We calculated the density and formation energy of 11 crystals that contain niobium with PBEsol in the unnamed code, and the table summarizes the results. The mean atomic mass in the table is not a result of the calculations. It follows directly from the formula.

```
crystal              density (g/cm³)  formation energy (eV/atom)  mean atomic mass (u)
Ta3NbSe8 (C2/m)                8.212                     -0.6451                105.63
NbAg4 (I4/m)                  10.405                      0.2740                104.88
Nb8Ru (I4/mmm)                 9.188                     -0.1184                 93.81
TaNbCr4 (P6_3mc)               9.880                     -0.0620                 80.31
Nb3P (I-42m)                   7.990                     -0.6794                 77.42
NbSiSnC (Cm)                   6.519                      0.3753                 62.93
Cs2NbW2SbO12 (C2/m)            6.216                     -2.2368                 57.79
Ba2YNbO6 (P4/mmm)              6.117                     -3.0636                 55.25
DyNbO4 (P2/c)                  7.316                     -3.1689                 53.23
TaNbVWO8 (Imm2)                8.059                     -2.4461                 53.05
ZrNbSi8Ge2 (Amm2)              4.584                     -0.0660                 46.17
```

Of all the crystals listed, NbAg4 has the highest density, at 10.405 g/cm³. The lowest value belongs to ZrNbSi8Ge2, at 4.584 g/cm³. Crystals with a higher density mostly have a higher mean atomic mass as well, though this is a tendency and not a strict rule. Compare TaNbVWO8 with NbSiSnC. Although TaNbVWO8 has the higher density (8.059 g/cm³ versus 6.519 g/cm³), its mean atomic mass of 53.05 u is lower than the 62.93 u of NbSiSnC. NbSiSnC has the heavier atoms, yet it is the less dense of the two. This is because its volume per atom is larger, 16.03 Å³ compared with 10.93 Å³ for TaNbVWO8, which more than offsets the higher mass.

Whether all of these crystals can be made is not something these calculations show, and some of them exist only on paper.